Computed outward shift of the neighbours and maximum shift of a host atom for a set of point defects in crystals that contain arsenic

The table below gives the outward shift of the neighbours and maximum shift of a host atom for 12 point defects in crystals that contain arsenic. All values were obtained from PET-OMat-S calculations carried out in UPET.

\begin{tabular}{lrrrr}
\hline
crystal & crystal structure & defect & mean outward shift of neighbours (Å) & max. shift of a host atom (Å) \\
\hline
Si2AsP & – & As vacancy (site 3 of 3), sheet, cell of 35 atoms & -0.31 & 0.75 \\
In3AsP2 & Imm2 & In vacancy (next to 2 As and 2 P), cell of 29 atoms & -0.31 & 0.48 \\
GaAlAs2 & P3m1 & As vacancy (site 1 of 6), cell of 47 atoms & -0.17 & 0.44 \\
In6AsP5 & C222 & P vacancy (site 1 of 3), cell of 23 atoms & -0.12 & 0.41 \\
Al2Ga4As5N & Pm & As-on-Ga antisite (site 1 of 4), cell of 24 atoms & 0.09 & 0.29 \\
Co2Cu2SbAs & P4mm & Cu-on-Sb antisite, cell of 24 atoms & -0.11 & 0.23 \\
KNaMg2As2 & P4mm & Na-on-Mg antisite, cell of 24 atoms & 0.12 & 0.22 \\
Al2AsP & P-4m2 & As-on-Al antisite, cell of 32 atoms & 0.13 & 0.17 \\
AlGa5As6 & P3m1 & As-on-Ga antisite (site 5 of 5), cell of 36 atoms & 0.13 & 0.15 \\
Mg4AsBr3Cl2 & P-62m & Br-on-Cl antisite, cell of 30 atoms & 0.11 & 0.11 \\
AlGa2As2P & P3m1 & Ga-on-As antisite (next to 4 Ga), cell of 24 atoms & 0.02 & 0.06 \\
GaAs & zinc blende & Ga-on-As antisite, cell of 32 atoms & -0.02 & 0.02 \\
\hline
\end{tabular}

With a maximum shift of a host atom of 0.75 Å, the As vacancy in Si2AsP stands at the upper end of the range, while the Ga-on-As antisite in GaAs, at 0.02 Å, marks the lower end. In general, the maximum shift of a host atom decreases as the outward shift of the neighbours increases, so that a larger outward shift of the neighbours mostly goes with a smaller maximum shift of a host atom. Comparing the Na-on-Mg antisite in KNaMg2As2 and the Ga-on-As antisite in GaAs shows a deviation from this behaviour, since the Na-on-Mg antisite in KNaMg2As2 combines a larger outward shift of the neighbours (0.12 Å against -0.02 Å) with a maximum shift of a host atom that is larger (0.22 Å against 0.02 Å).